**Density, volume per atom, shear modulus and bulk modulus for crystals of space group Cm that contain sulfur**

Each of the 8 crystals of space group Cm that contain sulfur below appears with its density, volume per atom, shear modulus and bulk modulus, computed with rVV10 in the unnamed plane-wave code.

```
crystal      density (g/cm³)  volume per atom (Å³)  shear modulus (GPa)  bulk modulus (GPa)
NbMoS4                  4.59                 19.10                32.02                55.0
Ti3TeS5                 3.75                 21.20                19.12                40.7
WMoTe2S2                7.22                 22.97                25.44                44.0
HfSeS                   6.59                 24.33                23.78                37.0
ZrSeS                   4.54                 24.64                22.82                36.4
TiSn2TeSeS4             4.54                 25.23                16.49                31.0
SnSeS                   5.02                 25.34                18.49                35.1
Ga4TeSe2S               4.71                 26.30                17.17                30.2
```

Where the volume per atom is larger, the bulk modulus is in most cases lower. For WMoTe2S2 and Ti3TeS5, the tendency is reversed. Although WMoTe2S2 has the larger volume per atom (22.97 Å³ against 21.20 Å³), its bulk modulus of 44.0 GPa is higher than that of Ti3TeS5, 40.7 GPa. A mean volume per atom of 25.17 Å³ holds for the 5 crystals that contain selenium, against 21.09 Å³ for all others. Among these crystals, the largest volume per atom belongs to Ga4TeSe2S, at 26.30 Å³, and the smallest to NbMoS4, at 19.10 Å³.